**Reading a table of band gap, effective hole mass and volume per atom for crystals of space group C2 that contain nitrogen**

Here we look at 7 crystals of space group C2 that contain nitrogen. For each one, the band gap, effective hole mass and volume per atom were computed with PBE, using GPAW 26.7.0, and the results are collected in the table.

```
crystal     band gap (eV)  hole mass (mₑ)  volume per atom (Å³)
Ge3Sn3N8            0.405           1.553                  13.4
MgGeSn2N4           0.868           0.844                  15.1
Zr3SiGe2N8          1.570           0.878                  12.8
Zr3Si3N8            1.626           1.458                  12.1
Zr3Ge3N8            1.657           0.999                  13.0
Hf3Ge3N8            1.726           0.903                  12.8
Al4N3F3             2.870           1.988                  10.0
```

Scanning the volume per atom column, you will find the largest value for MgGeSn2N4, at 15.1 Å³, and the smallest for Al4N3F3, at 10.0 Å³. Sort the rows by volume per atom and the band gap mostly drops as you go, so a larger volume per atom usually means a smaller band gap. The trend breaks for Zr3Ge3N8 and Zr3SiGe2N8: Zr3Ge3N8 has a larger volume per atom (13.0 Å³, against 12.8 Å³ for Zr3SiGe2N8), but the band gap of Zr3Ge3N8 is larger, at 1.657 eV against 1.570 eV.